Computed refractive index, mean nearest-neighbour distance, band gap and static permittivity of crystals that contain sodium

We calculated the refractive index, mean nearest-neighbour distance, band gap and static permittivity of 13 crystals that contain sodium with r2SCAN in the unnamed plane-wave code. The table gives the values.

| crystal | long-wavelength refractive index | mean nearest-neighbour distance (Å) | band gap (eV) | static relative permittivity |
|---|---|---|---|---|
| Na3TaSe3S (R3m) | 1.546 | 2.53 | 3.1 | 3.2 |
| NaC (Immm) | 1.588 | 1.92 | 3.8 | 5.4 |
| Na2WO4 (spinel) | 1.653 | 1.96 | 5.7 | 5.6 |
| Na4WMoO8 (F-43m) | 1.664 | 1.95 | 5.0 | 5.8 |
| NaLiC2 (Imm2) | 1.646 | 1.82 | 3.8 | 7.1 |
| Na5LiC6 (Imm2) | 1.608 | 1.90 | 3.8 | 7.6 |
| NaCdAgSiS4 (I-4) | 2.199 | 2.31 | 1.9 | 7.8 |
| Na2BeSnS4 (I-4) | 2.108 | 2.32 | 2.9 | 8.1 |
| Na4HgP2 (R-3m) | 2.300 | 2.69 | 1.2 | 8.7 |
| KNa2SbS4 (I-42m) | 2.012 | 2.60 | 2.5 | 10.4 |
| Na3Y3Se2S4 (P-1) | 2.224 | 2.80 | 2.6 | 12.6 |
| NaLi3Nb4O12 (C2) | 1.969 | 1.94 | 4.4 | 19.8 |
| NaTaS3 (R3c) | 3.150 | 2.40 | 1.3 | 36.9 |

A larger band gap tended to go with a lower refractive index in this set. Comparing Na4WMoO8 with Na3TaSe3S went against the tendency: the band gap of Na4WMoO8 was larger (5.0 eV against 3.1 eV), yet its refractive index was higher (1.664 against 1.546).